Crystals of space group P4/mmm: mean nearest-neighbour distance and density

For 12 crystals of space group P4/mmm, the mean nearest-neighbour distance and density were calculated with optB88-vdW using CP2K 2026.2, and the results are given below. Mean atomic masses were taken from the formulas and did not come from the calculations.

```
crystal	mean nearest-neighbour distance (Å)	density (g/cm³)	mean atomic mass (u)
WMoO6	1.90	5.63	46.97
TaMoC2	2.22	11.47	75.23
CuAgF2	2.40	6.22	52.35
WMoSe6	2.47	5.12	94.20
VWSi2Ge2	2.59	8.30	72.70
ZnRu2Ge	2.62	10.02	85.04
MgCdS2	2.71	4.20	50.21
ZnPtTeSe	2.76	9.08	116.76
CsLiF2	2.79	3.34	44.46
Mg2TeS	2.83	3.77	52.07
PbP	2.92	7.53	119.09
InTl2Bi3	3.41	9.75	191.75
```

The calculated density was highest for TaMoC2 (11.47 g/cm³) and lowest for CsLiF2 (3.34 g/cm³). A higher density generally went together with a higher mean atomic mass.

TaMoC2 and PbP did not follow this tendency. TaMoC2 had the higher density of the two (11.47 g/cm³ against 7.53 g/cm³), but its mean atomic mass of 75.23 u was lower than the 119.09 u of PbP. For PbP the atoms were heavier on average than for TaMoC2, but they took up more room (26.3 Å³ against 10.9 Å³), and this made PbP the less dense one.